We calculated the minimum direct gaps of 7 crystals that contain molybdenum with vdW-DF-C09 in SIESTA. The table reports the results. The calculations start from structures relaxed with another method, rev-vdW-DF2. The formula alone fixes the mean atomic mass listed in the table.

| crystal | structure | minimum direct gap (eV) | mean atomic mass (u) |
|---|---|---|---|
| WMoO6 | Pmc2_1 | 2.2 | 46.97 |
| MoS2 | P6_3/mmc | 1.7 | 53.36 |
| WMoTe2Se2 | Cm | 1.0 | 115.49 |
| Mo2Te3S | Cm | 1.0 | 101.13 |
| WMoTe3S | Pmc2_1 | 0.9 | 115.77 |
| W2Mo2TeSe7 | P3m1 | 0.8 | 103.33 |
| WMo3Te6Se2 | P3m1 | 0.7 | 116.27 |

The minimum direct gap mostly falls as the mean atomic mass rises. WMoTe2Se2 and W2Mo2TeSe7 form an exception. The mean atomic mass of WMoTe2Se2 (115.49 u) is higher than that of W2Mo2TeSe7 (103.33 u). Even so, the minimum direct gap of WMoTe2Se2 (1.0 eV) is larger than that of W2Mo2TeSe7 (0.8 eV).

Averaged over the 3 crystals that contain selenium, the minimum direct gap is 0.8 eV. For the remaining crystals the mean is 1.4 eV. The minimum direct gap ranges from 0.7 eV for WMo3Te6Se2 to 2.2 eV for WMoO6.